# Table of volume per atom and formation energy for crystals that contain carbon

PW91 calculations in GPAW gave the volume per atom and formation energy listed here for 17 crystals that contain carbon.

```
crystal  structure  volume per atom (Å³)  formation energy (eV/atom)
Zr3HfC4      Pm-3m                  12.9                      -0.977
InC       P6_3/mmc                  16.5                       1.349
HfTaCN        P3m1                  11.5                      -1.085
HfSiC2      P6_3mc                  13.4                      -0.082
NbSiC2        P3m1                  12.4                       0.003
HfC2        P6/mmm                   9.8                       0.762
TaSiC2      P6_3mc                  12.5                       0.062
TaSiC2        P3m1                  12.4                      -0.031
NbW2C3       P-6m2                  12.4                      -0.130
NbSiGeC        R3m                  17.1                       0.285
HfAlC2      P4/mmm                  11.6                      -0.100
ZrSiGeC        R3m                  18.8                      -0.031
ZrSiC2        P3m1                  13.4                      -0.098
NbC       P6_3/mmc                  13.1                      -0.510
Zr3TaC4      Pm-3m                  12.5                      -0.911
Si2Ge3C      I-4m2                  18.6                       0.391
NbSiC2      P6_3mc                  12.4                       0.085
```

No clear trend connects volume per atom with formation energy in this table.